Let's look at 8 crystals of three elements. We use GPAW with r2SCAN+D3(BJ) to calculate their density of states near the Fermi level and Fermi velocity, and the table sums them up. We don't relax the structures in these runs. That step uses PBE, a different method, and happens first. The mean atomic mass in the table doesn't come from the calculations. We get it straight from the formula.

| crystal | DOS within 0.2 eV of the Fermi level (states/eV per atom) | mean Fermi velocity (×10⁵ m/s) | mean atomic mass (u) |
|---|---|---|---|
| CdAg2Pb (Pmm2) | 0.3 | 9.371 | 133.8 |
| Cu2NF (P-4m2) | 0.3 | 3.544 | 40.0 |
| TlCdAg2 (Pmm2) | 0.3 | 10.553 | 133.1 |
| Cu2AsF (P-4m2) | 0.3 | 6.299 | 55.3 |
| Ga2AgAu (Heusler) | 0.3 | 12.240 | 111.1 |
| BaGaCu2 (R-3m) | 0.5 | 6.121 | 83.5 |
| GaSbP2 (P-4m2) | 0.4 | 5.379 | 63.4 |
| Cu2PF (P-4m2) | 0.3 | 6.155 | 44.3 |

Of all these crystals, Cu2NF shows the lowest Fermi velocity at 3.544 ×10⁵ m/s, while Ga2AgAu reaches 12.240 ×10⁵ m/s, the highest Fermi velocity here. Mean atomic mass and Fermi velocity tend to move together here: a higher mean atomic mass usually comes with a higher Fermi velocity.

Compare CdAg2Pb with Ga2AgAu. With 133.8 u against 111.1 u, CdAg2Pb has the higher mean atomic mass, yet its Fermi velocity of 9.371 ×10⁵ m/s comes out lower than the 12.240 ×10⁵ m/s we find for Ga2AgAu. The Fermi velocity increases all the way along this series, where only one element moves down its group: Cu2NF 3.544 ×10⁵ m/s, Cu2PF 6.155 ×10⁵ m/s, Cu2AsF 6.299 ×10⁵ m/s.